# Effective electron mass, longitudinal speed of sound, shear modulus and transverse speed of sound across crystals of space group Cm

Below are effective electron mass, longitudinal speed of sound, shear modulus and transverse speed of sound of 13 crystals of space group Cm. None of the values is measured. They were computed in VASP with PBEsol.

| crystal | electron mass (mₑ) | longitudinal speed of sound (km/s) | shear modulus (GPa) | transverse speed of sound (km/s) |
|---|---|---|---|---|
| B2PN | 0.46 | 12.412 | 199 | 7.878 |
| AlInB3N5 | 0.49 | 9.749 | 156 | 5.618 |
| GaAl3N4 | 0.27 | 9.390 | 116 | 5.377 |
| In2SiGeO7 | 0.29 | 6.141 | 52 | 3.116 |
| Mg2SiSnO6 | 0.40 | 6.127 | 45 | 3.300 |
| Zn5SeS4 | 0.15 | 5.191 | 33 | 2.732 |
| Al2In3As3P2 | 0.06 | 4.928 | 34 | 2.707 |
| Al3GaSb3P | 0.09 | 4.903 | 32 | 2.757 |
| AlIn2As2P | 0.05 | 4.758 | 32 | 2.607 |
| Al2In3SbAs4 | 0.03 | 4.429 | 29 | 2.418 |
| Mg4Te3Se | 0.20 | 3.833 | 12 | 1.790 |
| ZnIn2Se3S | 0.12 | 3.601 | 21 | 2.000 |
| KPTeH2O3 | 0.60 | 3.443 | 13 | 2.056 |

The shear modulus and the longitudinal speed of sound tend to rise together. Crystals with a higher shear modulus mostly have a higher longitudinal speed of sound. Compare Al2In3As3P2 with Zn5SeS4. The shear modulus of Al2In3As3P2 is higher, at 34 GPa against 33 GPa. The longitudinal speed of sound of Al2In3As3P2 is lower, at 4.928 km/s against 5.191 km/s. This breaks the trend. The 3 crystals that contain nitrogen have a mean shear modulus of 157 GPa. The others average 30 GPa.

The results do not establish that every crystal can be made. Some exist only on paper.